**Computed values of mean nearest-neighbour distance and maximum atomic spin moment for crystals that contain molybdenum**

The following table contains mean nearest-neighbour distance and maximum atomic spin moment for 12 crystals that contain molybdenum. The values were calculated with VASP at the PBEsol level.

| crystal | structure | mean nearest-neighbour distance (Å) | max. spin moment of an atom (μB) |
|---|---|---|---|
| ZrHfTiMoO8 | P2 | 1.9857 | 1.4 |
| AgMo2Te4 | spinel | 2.6965 | 1.9 |
| FeNi2MoP2 | Amm2 | 2.2422 | 1.8 |
| MgCuMo2O8 | P2 | 1.8631 | 0.6 |
| NbV2MoS6 | R3 | 2.3442 | 0.4 |
| FeMo2 | CdI2 type | 2.5755 | 2.3 |
| GaMo4S8 | F-43m | 2.3147 | 0.1 |
| FeCoPtMo | P4/nmm | 2.5917 | 2.6 |
| Y2MoN2O2 | P-6m2 | 2.1519 | 0.7 |
| MnMo2Si | Heusler | 2.5984 | 1.9 |
| BaWMoO6 | P312 | 2.0302 | 1.4 |
| MnMo | Cmmm | 2.5484 | 1.5 |

Among the crystals listed, FeCoPtMo has the largest maximum atomic spin moment, at 2.6 μB, and GaMo4S8 the smallest, at 0.1 μB. Crystals with a larger maximum atomic spin moment tend to have a larger mean nearest-neighbour distance as well. Against this trend, the mean nearest-neighbour distance of ZrHfTiMoO8 (1.9857 Å) is smaller than that of GaMo4S8 (2.3147 Å), even though the maximum atomic spin moment of ZrHfTiMoO8 (1.4 μB) is larger than that of GaMo4S8 (0.1 μB). Also inconsistent with the tendency are the values for BaWMoO6 and NbV2MoS6. The mean nearest-neighbour distance of BaWMoO6 is smaller (2.0302 Å against 2.3442 Å), even though BaWMoO6 has the larger maximum atomic spin moment (1.4 μB against 0.4 μB).